Films that contain phosphorus: ionisation energy, band gap and electron affinity

Listed here are 9 films that contain phosphorus together with their ionisation energy, band gap and electron affinity. The values were computed with HSE06@PBE in GPAW. Structural relaxation had been carried out earlier with PBEsol, not with the method of these calculations.

```
crystal        crystal structure    film  ionisation energy (eV)  band gap (eV)  electron affinity (eV)
GaInP2(11-20)                R3m   6.0 Å                    5.68          1.089                     4.6
Al5As4P(010)                  Cm   6.0 Å                    5.82          0.935                     4.9
Ga5As3P2(100)               Imm2   5.9 Å                    5.52          0.821                     4.7
BaP2C(10-10)                R-3m   9.0 Å                    4.77          1.405                     3.4
Al2B3P5(010)                  Cm   6.8 Å                    5.89          1.490                     4.4
ZnGaPS(11-20)                R3m   3.8 Å                    6.45          3.440                     3.0
Ga2AsP(010)                   Cm   5.9 Å                    5.87          1.571                     4.3
AlP(10-10)              wurtzite  13.4 Å                    6.16          2.493                     3.7
GaAlP2(110)                I-42d   7.7 Å                    6.03          2.007                     4.0
```

The highest ionisation energy in the table is that of ZnGaPS(11-20), at 6.45 eV, and the lowest is that of BaP2C(10-10), at 4.77 eV. The data show that a larger band gap is usually found alongside a higher ionisation energy. An exception is found in Al5As4P(010) and BaP2C(10-10): the ionisation energy of Al5As4P(010) is higher (5.82 eV against 4.77 eV), but its band gap of 0.935 eV is smaller than the 1.405 eV of BaP2C(10-10).